## Crystals of space group P4/mmm that contain molybdenum: Fermi velocity, elastic constant C11, Poisson's ratio and density

For 8 crystals of space group P4/mmm that contain molybdenum, the Fermi velocity, elastic constant C11, Poisson's ratio and density were computed at the HSE06 level with the unnamed code. The results are collected in the table.

```
crystal	mean Fermi velocity (×10⁵ m/s)	C11 (GPa)	Poisson's ratio	density (g/cm³)
Pt2WMo	5.423	703.4	0.28	18.48
Rh2WMo	8.584	662.7	0.27	14.05
NbWMo2	7.936	427.4	0.31	12.16
NbRuMo2	4.578	390.9	0.34	10.40
InMo3	4.223	269.9	0.28	9.91
NbVMo2	7.212	323.4	0.38	9.11
AlCu2Mo	8.189	281.6	0.29	7.88
Ti2AlMo	4.873	259.2	0.32	5.68
```

- The density is mostly higher where the elastic constant C11 is higher.
- An exception is formed by NbVMo2 and InMo3: the elastic constant C11 of NbVMo2 (323.4 GPa) is higher than that of InMo3 (269.9 GPa), yet its density (9.11 g/cm³) is lower than that of InMo3 (9.91 g/cm³).
- A mean density of 14.90 g/cm³ is found for the 3 crystals that contain tungsten, compared with 8.60 g/cm³ for the remainder.